# Crystals that contain magnesium: calculated maximum zone-centre phonon frequency without LO shift, longitudinal speed of sound and elastic constant C11

All values of maximum zone-centre phonon frequency without LO shift, longitudinal speed of sound and elastic constant C11 in the table refer to 14 crystals that contain magnesium and were computed with the chgnet package at the CHGNet 0.3.0 level.

<table>
<tr><th>crystal</th><th>structure</th><th>max. phonon at Γ, no LO shift (cm⁻¹)</th><th>longitudinal speed of sound (km/s)</th><th>C11 (GPa)</th></tr>
<tr><td>MgSnO3</td><td>cubic perovskite</td><td>722</td><td>7.4</td><td>311.0</td></tr>
<tr><td>MgCo2O3</td><td>P3m1</td><td>400</td><td>5.4</td><td>137.6</td></tr>
<tr><td>MgVO3</td><td>cubic perovskite</td><td>600</td><td>8.1</td><td>227.7</td></tr>
<tr><td>Mg2Pd</td><td>antifluorite</td><td>197</td><td>3.8</td><td>62.9</td></tr>
<tr><td>MgCd2CoO4</td><td>R3m</td><td>495</td><td>4.7</td><td>119.7</td></tr>
<tr><td>Mg2TaMoO6</td><td>R3</td><td>683</td><td>5.6</td><td>187.6</td></tr>
<tr><td>Mg5CoO6</td><td>P3m1</td><td>549</td><td>6.8</td><td>153.7</td></tr>
<tr><td>MgTaO3</td><td>cubic perovskite</td><td>504</td><td>6.2</td><td>342.1</td></tr>
<tr><td>MgZn2O3</td><td>P3m1</td><td>551</td><td>5.8</td><td>172.6</td></tr>
<tr><td>Mg2Cu</td><td>antifluorite</td><td>194</td><td>4.3</td><td>64.1</td></tr>
<tr><td>MgTe</td><td>zinc blende</td><td>166</td><td>4.2</td><td>62.4</td></tr>
<tr><td>MgCuO2</td><td>P3m1</td><td>480</td><td>5.5</td><td>147.1</td></tr>
<tr><td>YMg</td><td>CsCl type</td><td>161</td><td>4.2</td><td>51.5</td></tr>
<tr><td>MgZn4CdO6</td><td>P3m1</td><td>536</td><td>5.3</td><td>145.2</td></tr>
</table>

The elastic constant C11 and the maximum zone-centre phonon frequency without LO shift tend to increase together, so that crystals whose elastic constant C11 is higher mostly show a higher maximum zone-centre phonon frequency without LO shift. Not all pairs follow the trend. For MgTaO3, the elastic constant C11 is higher than for Mg2TaMoO6 (342.1 GPa against 187.6 GPa), while the maximum zone-centre phonon frequency without LO shift of MgTaO3 (504 cm⁻¹) is lower than that of Mg2TaMoO6 (683 cm⁻¹). Averaged over the 10 crystals that contain oxygen, the maximum zone-centre phonon frequency without LO shift is 552 cm⁻¹, compared with 180 cm⁻¹ for the others.